For 7 crystals of space group C2/m, maximum zone-centre phonon frequency without LO shift, Poisson's ratio and Young's modulus were calculated with MACE-MPA-0 using MACE. The results are listed below.

| crystal | max. phonon at Γ, no LO shift (cm⁻¹) | Poisson's ratio | Young's modulus (GPa) |
|---|---|---|---|
| CaHfPd4P4 | 421 | 0.403 | 62 |
| Co3RuSi8 | 356 | 0.402 | 103 |
| Zn2Al5 | 266 | 0.382 | 53 |
| Ti3Pb2O8 | 651 | 0.332 | 98 |
| LaScO3 | 559 | 0.314 | 124 |
| Hf4CoCu | 152 | 0.307 | 137 |
| Fe3Ni8Ru | 271 | 0.290 | 263 |

Crystals with a higher Young's modulus mostly have a lower Poisson's ratio. CaHfPd4P4 and Zn2Al5 run against this tendency. CaHfPd4P4 has the higher Young's modulus, 62 GPa against 53 GPa, yet its Poisson's ratio is higher: 0.403 against 0.382. At the top of the Poisson's ratio range is CaHfPd4P4 with 0.403. At the bottom is Fe3Ni8Ru with 0.290.